Results for crystals of space group P2 that contain germanium: formation energy, band gap and volume per atom

The table below lists the formation energy, band gap and volume per atom I have calculated so far for 15 crystals of space group P2 that contain germanium, using PBEsol in VASP 6.6.1. I list the mean atomic mass for reference. It comes from the chemical formula, not from the calculations.

| crystal | formation energy (eV/atom) | band gap (eV) | mean atomic mass (u) | volume per atom (Å³) |
|---|---|---|---|---|
| ZrTiSi2Ge2 | −0.5859 | 0.000 | 57 | 15.857 |
| HfTa2Si2Ge4 | −0.4539 | 0.000 | 99 | 15.713 |
| Si4GeSn3 | 0.1273 | 0.000 | 68 | 25.287 |
| Ti4TaSiGe6 | −0.4379 | 0.000 | 70 | 15.582 |
| Si10GeSn5 | 0.1209 | 0.000 | 59 | 24.219 |
| ZrHfTi2Si4Ge4 | −0.5719 | 0.000 | 64 | 15.738 |
| HfTiSi2Ge2 | −0.5559 | 0.000 | 71 | 15.620 |
| Si2GeSnSe8 | −0.2970 | 1.181 | 73 | 29.762 |
| HfGePbO6 | −1.8131 | 2.077 | 62 | 21.875 |
| ZrGePbO6 | −1.7857 | 2.197 | 52 | 22.199 |
| HfGe2SnO8 | −2.1732 | 2.308 | 48 | 10.624 |
| HfSiGeSnO8 | −2.4623 | 2.473 | 44 | 9.996 |
| Hf2TiGeO8 | −3.0086 | 3.069 | 50 | 12.355 |
| ZrHfSiGeO8 | −2.9743 | 4.175 | 42 | 10.003 |
| Zr2Si3GeO12 | −2.8265 | 4.258 | 30 | 15.065 |

Of the crystals in the table, Si2GeSnSe8 has the largest volume per atom (29.762 Å³) and HfSiGeSnO8 the smallest volume per atom (9.996 Å³). I see a general tendency for a larger volume per atom to go with a higher formation energy.

The trend does not hold for HfGePbO6 and Ti4TaSiGe6. Although the volume per atom of HfGePbO6 is larger (21.875 Å³ compared with 15.582 Å³), its formation energy of −1.8131 eV/atom is lower than the −0.4379 eV/atom of Ti4TaSiGe6. The 8 crystals that contain hafnium have a mean volume per atom of 13.991 Å³, while the others average 21.139 Å³.